Calculated maximum shift of a host atom, outward shift of the neighbours and density of states near the Fermi level, point defects in crystals that contain oxygen

This table holds maximum shift of a host atom, outward shift of the neighbours and density of states near the Fermi level of 8 point defects in crystals that contain oxygen. None of it is measured. I calculated everything with PBEsol in VASP 6.6.1.

```
crystal    crystal structure                                      defect  max. shift of a host atom (Å)  mean outward shift of neighbours (Å)  DOS within 0.4 eV of the Fermi level (states/eV per atom)
Ir2RuWO8                Cmm2   O vacancy (site 2 of 4), cell of 23 atoms                           0.21                                 -0.14                                                      0.478
ZrTiNO                   R3m                Zr vacancy, cell of 27 atoms                           0.15                                  0.05                                                      0.383
MnO2                P4_2/mnm                 O vacancy, cell of 23 atoms                           0.15                                  0.09                                                      0.328
CoO                     R-3m                Co vacancy, cell of 27 atoms                           0.19                                  0.12                                                      0.903
CuO                 P4_2/mmc                Cu vacancy, cell of 31 atoms                           0.19                                  0.18                                                      0.534
Ba2CuO3                 Immm                Ba vacancy, cell of 29 atoms                           0.23                                  0.19                                                      0.239
HfTiV2O8                Cmm2   V vacancy (site 2 of 2), cell of 23 atoms                           0.79                                  0.21                                                      0.146
MnIn2FeO6              P-6m2  O vacancy (next to 3 Fe), cell of 29 atoms                           0.28                                  0.28                                                      0.315
```

Where the maximum shift of a host atom is larger, the outward shift of the neighbours is mostly larger as well. Compare the O vacancy in Ir2RuWO8 and the O vacancy in MnO2. The maximum shift of a host atom of the O vacancy in Ir2RuWO8 is larger (0.21 Å against 0.15 Å), but its outward shift of the neighbours, -0.14 Å, is smaller than that of the O vacancy in MnO2, 0.09 Å.